Here we compare 12 crystals that contain mercury in terms of their elastic constant C44, mean nearest-neighbour distance, elastic constant C33 and longitudinal speed of sound. The values were computed with PET-OMat-S, using UPET.

| crystal | C44 (GPa) | mean nearest-neighbour distance (Å) | C33 (GPa) | longitudinal speed of sound (km/s) |
|---|---|---|---|---|
| HgPt (P4/mmm) | 37 | 2.91 | 176.55 | 3.21 |
| Hg6Te3Se2S (P3m1) | 12 | 2.74 | 64.30 | 2.71 |
| ZnHgSe2 (P-4m2) | 27 | 2.58 | 64.46 | 3.36 |
| Ag2HgSiTe4 (I-42m) | 19 | 2.67 | 48.98 | 3.04 |
| GaAgHg2S4 (I-42m) | 25 | 2.42 | 65.81 | 3.60 |
| Mg3HgS4 (P3m1) | 18 | 2.48 | 80.39 | 4.74 |
| MgHgSe2 (P-4m2) | 22 | 2.64 | 51.66 | 3.38 |
| Zn5HgSe2S4 (P3m1) | 25 | 2.39 | 116.87 | 4.38 |
| Cd2HgTe2Se (I-4m2) | 21 | 2.79 | 45.68 | 3.02 |
| MgHgS2 (P-4m2) | 26 | 2.50 | 61.73 | 3.96 |
| FeHgSb2 (P-3m1) | 22 | 2.69 | 80.90 | 2.86 |
| Hg5Te2S3 (I-4m2) | 21 | 2.69 | 49.54 | 2.89 |

- There is a general tendency for the mean nearest-neighbour distance to be smaller where the longitudinal speed of sound is higher.
- One exception is HgPt: its longitudinal speed of sound of 3.21 km/s is higher than that of FeHgSb2 (2.86 km/s), but its mean nearest-neighbour distance, 2.91 Å, is larger than the 2.69 Å of FeHgSb2.
- Of the crystals in the table, HgPt has the largest mean nearest-neighbour distance, at 2.91 Å, and Zn5HgSe2S4 the smallest, at 2.39 Å.